**Calculated change in volume per atom and distance to the site's neighbours for point defects in crystals that contain mercury**

Listed are 12 point defects in crystals that contain mercury with their change in volume per atom and distance to the site's neighbours, all calculated with MACE-MPA-0+D3(BJ) as implemented in MACE.

| crystal | crystal structure | defect | change in volume (%) | mean distance to neighbours (Å) |
|---|---|---|---|---|
| Zn2CdHgTe2Se2 | Pm | 12.5% Sb | 1.89 | 2.95 |
| HgTe | zinc blende | Ge-doped, cell of 32 atoms | 1.02 | 2.93 |
| Cd5HgTe4Se2 | P3m1 | Cl-doped, cell of 36 atoms | 0.66 | 2.89 |
| HgZnTe2 | R3m | In-doped, cell of 28 atoms | 1.61 | 2.86 |
| ZnHg2Te3 | C2 | In-doped, cell of 24 atoms | -0.26 | 2.84 |
| CdHgI4 | P-4m2 | 25% Te | -1.04 | 2.83 |
| CdHg2Te3 | C2 | 16.7% Bi | -0.34 | 2.81 |
| HgSe | P3_221 | Bi-doped, cell of 24 atoms | 1.12 | 2.77 |
| GaHgSbTe | R3m | 6.25% Se | -0.56 | 2.67 |
| HgS | P3_221 | P-doped, cell of 24 atoms | -1.87 | 2.43 |
| Cd2HgS3 | I-4m2 | Al-doped, cell of 30 atoms | -2.24 | 2.28 |
| BaHgGeSe4 | Ama2 | B-doped, cell of 28 atoms | -2.13 | 2.07 |

The change in volume per atom of Zn2CdHgTe2Se2 with 12.5% Sb, 1.89 %, is the largest change in volume per atom listed, while that of Al-doped Cd2HgS3, -2.24 %, is the smallest change in volume per atom. Where the distance to the site's neighbours is larger, the change in volume per atom is mostly larger too. Compare In-doped ZnHg2Te3 with Bi-doped HgSe: the distance to the site's neighbours is 2.84 Å against 2.77 Å, while the change in volume per atom is -0.26 % against 1.12 %, so the change in volume per atom of In-doped ZnHg2Te3 is smaller despite its larger distance to the site's neighbours. The 7 crystals that contain tellurium have a mean change in volume per atom of 0.57 %, the others one of -1.23 %. In-doped HgZnTe2 and In-doped ZnHg2Te3 nearly match in distance to the site's neighbours, at 2.86 Å and 2.84 Å, while their changes in volume per atom of 1.61 % and -0.26 % are well apart.